**Maximum atomic spin moment and surface energy of films with (001) faces**

Below are the maximum atomic spin moment and surface energy of 11 films with (001) faces. Each value was computed with LDA in VASP.

| crystal | crystal structure | film | max. spin moment of an atom (μB) | surface energy (J/m²) |
|---|---|---|---|---|
| NiWO4(001) | P2/c | 7.3 Å | 1.24 | 1.665 |
| Co3Cu2(001) | Immm | 12.1 Å | 1.64 | 3.291 |
| FeB(001) | Pnma | 3.9 Å | 2.12 | 3.599 |
| MnSi(001) | P2_13 | 6.7 Å | 2.39 | 2.774 |
| Fe(001) | bcc | 13.8 Å | 2.50 | 3.435 |
| MnGe(001) | P2_13 | 9.2 Å | 2.56 | 1.931 |
| MnMoO4(001) | P2/c | 9.5 Å | 3.24 | 1.445 |
| MnSe(001) | rock salt | 7.7 Å | 3.86 | 0.622 |
| MnZnTe2(001) | Pnnm | 4.2 Å | 3.89 | 0.294 |
| GdSb(001) | rock salt | 9.2 Å | 6.78 | 0.713 |
| GdN(001) | rock salt | 9.8 Å | 6.80 | 1.099 |

- The maximum atomic spin moment ranges from 1.24 μB for NiWO4(001) to 6.80 μB for GdN(001).
- Crystals with a larger maximum atomic spin moment tend to have a lower surface energy.
- The tendency does not hold for Fe(001) and NiWO4(001). The maximum atomic spin moment of Fe(001), 2.50 μB, is larger than that of NiWO4(001), 1.24 μB, but its surface energy, 3.435 J/m², is higher than the 1.665 J/m² of NiWO4(001).